**Table of shear modulus and elastic constant C12 for crystals of space group P3m1**

10 crystals of space group P3m1. Columns: shear modulus and elastic constant C12. Values calculated with PBEsol, run in the unnamed plane-wave code.

```
crystal      shear modulus (GPa)  C12 (GPa)
CuAgBr2                      6.9         35
Mg3Te2Se                    12.5         30
Cd6TeSe5                    12.6         45
Zn2HgTe2Se                  20.0         37
Ga2In4As3N3                 26.8         67
AlIn5As3N3                  31.6         57
MgZn5O6                     41.3        120
MgSnN2                      56.7         95
Hf2CrCN2                   171.2        150
Si5GeC6                    179.5        112
```

Hf2CrCN2 has the highest elastic constant C12 in the table, 150 GPa. Mg3Te2Se has the lowest, 30 GPa. Where the elastic constant C12 is higher, the shear modulus is mostly higher too.

Counterexample: elastic constant C12 of CuAgBr2 is higher than that of Mg3Te2Se (35 GPa, 30 GPa), yet the shear modulus of CuAgBr2 is lower (6.9 GPa, 12.5 GPa). Crystals that contain selenium: 3, mean elastic constant C12 37 GPa. All others: mean 91 GPa.